Calculations with MACE-MPA-0 in MACE gave volume per atom, lattice parameter c, density and formation energy for 19 crystals of space group Pca2_1. The results are listed below.

| crystal | volume per atom (Å³) | c (Å) | density (g/cm³) | formation energy (eV/atom) |
|---|---|---|---|---|
| LiSiNO | 10.12 | 4.7848 | 2.7 | -1.957 |
| LiGeNO | 11.36 | 5.0417 | 4.0 | -1.265 |
| HfO2 | 11.24 | 5.0866 | 10.4 | -3.709 |
| ZnAlNO | 11.36 | 5.1588 | 4.5 | -1.561 |
| ZrO2 | 11.82 | 5.1744 | 5.8 | -3.506 |
| CuSnO3 | 11.29 | 5.3110 | 6.8 | -1.241 |
| ZnSnO3 | 11.54 | 5.3301 | 6.7 | -1.644 |
| MgSnO3 | 11.30 | 5.4148 | 5.6 | -2.174 |
| LiSnNO | 13.50 | 5.4427 | 4.8 | -0.984 |
| CdSnO3 | 12.87 | 5.5831 | 7.2 | -1.491 |
| NiAsP | 14.87 | 5.6185 | 6.1 | -0.291 |
| TiNbO4 | 11.93 | 5.6285 | 4.8 | -2.898 |
| TiS2 | 17.18 | 5.7663 | 3.6 | -1.096 |
| HfS2 | 19.83 | 6.1258 | 6.8 | -1.402 |
| ZrS2 | 20.17 | 6.1833 | 4.3 | -1.399 |
| PdPtSe4 | 20.15 | 6.2355 | 8.5 | -0.250 |
| HfSe2 | 23.05 | 6.4411 | 8.1 | -1.115 |
| IrSbTe | 22.64 | 6.4760 | 10.8 | -0.424 |
| PdPtTe4 | 25.09 | 6.7028 | 9.0 | -0.323 |

PdPtSe4 has the highest formation energy in the table, -0.250 eV/atom. The lowest formation energy belongs to HfO2, with -3.709 eV/atom. Sorted by volume per atom, the crystals show a mostly rising formation energy. A crystal with a larger volume per atom usually has a higher formation energy.

TiNbO4 and CuSnO3 break the trend. The volume per atom is larger for TiNbO4 (11.93 Å³) than for CuSnO3 (11.29 Å³). The formation energy is lower for TiNbO4 (-2.898 eV/atom) than for CuSnO3 (-1.241 eV/atom). A further exception follows. ZrS2 has a larger volume per atom than LiSnNO (20.17 Å³ against 13.50 Å³). Its formation energy is lower (-1.399 eV/atom against -0.984 eV/atom). HfO2 and MgSnO3 almost match in volume per atom (11.24 Å³, 11.30 Å³). In formation energy they differ clearly (-3.709 eV/atom, -2.174 eV/atom).